Films with (001) faces: computed mean nearest-neighbour distance, density of states near the Fermi level, surface energy and work function

The mean nearest-neighbour distance, density of states near the Fermi level, surface energy and work function given below were computed for 6 films with (001) faces at the optB88-vdW level, with SIESTA used for all runs.

```
crystal     crystal structure    film  mean nearest-neighbour distance (Å)  DOS within 0.2 eV of the Fermi level (states/eV per atom)  surface energy (J/m²)  work function (eV)
CdAg2(001)               Immm   9.0 Å                                2.895                                                      0.272                    1.2               4.198
Ag3Sn(001)               Pmmn  15.8 Å                                2.953                                                      0.300                    0.8               4.321
ScAg2(001)             I4/mmm   9.0 Å                                2.927                                                      0.957                    1.6               4.353
NiSi(001)                Pnma  11.2 Å                                2.299                                                      0.404                    2.1               4.518
FeRu(001)               Fd-3m   5.5 Å                                2.502                                                      1.670                    2.9               4.565
IrTe2(001)               C2/m   9.0 Å                                2.638                                                      0.334                    1.0               4.585
```

Surface energy and density of states near the Fermi level follow each other loosely: the crystals with a higher surface energy are mostly those with a higher density of states near the Fermi level. A counterexample is given by CdAg2(001) and Ag3Sn(001). Although CdAg2(001) has the higher surface energy (1.2 J/m² against 0.8 J/m²), a lower density of states near the Fermi level is obtained for it (0.272 states/eV per atom against 0.300 states/eV per atom). The highest surface energy in the table is found for FeRu(001) (2.9 J/m²), and the lowest surface energy for Ag3Sn(001) (0.8 J/m²).